This table holds 13 crystals that contain hafnium. Each row gives the density, band gap, mean nearest-neighbour distance and density of states near the Fermi level, calculated with r2SCAN+D3(BJ) in the unnamed code.

```
crystal	structure	density (g/cm³)	band gap (eV)	mean nearest-neighbour distance (Å)	DOS within 0.2 eV of the Fermi level (states/eV per atom)
HfTiSi	R3m	7.514	0.00	2.4959	0.407
HfCd	P4/nmm	11.543	0.00	3.0308	0.498
Hf2TiNbN2	Amm2	10.408	0.00	2.1223	0.400
HfWS4	P-6m2	6.833	0.00	2.4758	0.201
HfRh3	Cu3Au type	13.648	0.00	2.7571	0.795
HfTiGe	R3m	8.508	0.00	2.5356	0.476
HfTiTe6	Pm	7.320	0.00	2.8425	0.273
HfNb3N4	I4/mmm	9.833	0.00	2.2097	0.455
HfTi2Se6	P-31m	6.001	0.00	2.5716	0.127
HfTe2	CdI2 type	7.784	0.00	2.8814	0.160
HfIn2CdO6	P-6m2	7.489	0.00	2.0681	0.103
HfMo3N4	I4/mmm	10.451	0.00	2.1599	0.624
ZrHf2TiN2	Amm2	9.921	0.00	2.1572	0.407
```

We find no clear link between the mean nearest-neighbour distance and the density of states near the Fermi level in these crystals. At the top of the mean nearest-neighbour distance scale stands HfCd, with 3.0308 Å. At the bottom stands HfIn2CdO6, with 2.0681 Å. Compare HfTiGe with HfTi2Se6. The mean nearest-neighbour distance is almost equal (2.5356 Å and 2.5716 Å). The density of states near the Fermi level is not (0.476 states/eV per atom and 0.127 states/eV per atom).